# Calculated density of states near the Fermi level and maximum atomic spin moment for point defects in crystals that contain tellurium

I ran PBEsol calculations in Quantum ESPRESSO for 8 point defects in crystals that contain tellurium, and the table gives their density of states near the Fermi level and maximum atomic spin moment.

\begin{tabular}{lrrrr}
\hline
crystal & crystal structure & defect & DOS within 0.4 eV of the Fermi level (states/eV per atom) & max. spin moment of an atom (μB) \\
\hline
CaMn2Te3 & P-3m1 & Ca vacancy, cell of 23 atoms & 0.5 & 4.218 \\
NiTe2 & CdI2 type & Mn-doped, cell of 27 atoms & 0.6 & 2.793 \\
MnCoTeC & Pmn2\_1 & As-doped, cell of 32 atoms & 0.7 & 2.282 \\
Mn3Te2Se & P-3m1 & Te-on-Se antisite, cell of 24 atoms & 0.7 & 3.904 \\
MnTe & NiAs type & Ni-doped, cell of 36 atoms & 0.5 & 3.776 \\
MnCoTe & half-Heusler & Zn-doped, cell of 24 atoms & 0.4 & 3.529 \\
Mn2ZnTe3 & P-3m1 & Zn vacancy, cell of 23 atoms & 0.6 & 3.816 \\
TiTeO & P3m1 & Fe-doped, cell of 27 atoms & 0.5 & 2.775 \\
\hline
\end{tabular}

The largest maximum atomic spin moment in the table belongs to the Ca vacancy in CaMn2Te3 (4.218 μB), the smallest to As-doped MnCoTeC (2.282 μB). I see no clear connection between the density of states near the Fermi level and the maximum atomic spin moment of these crystals.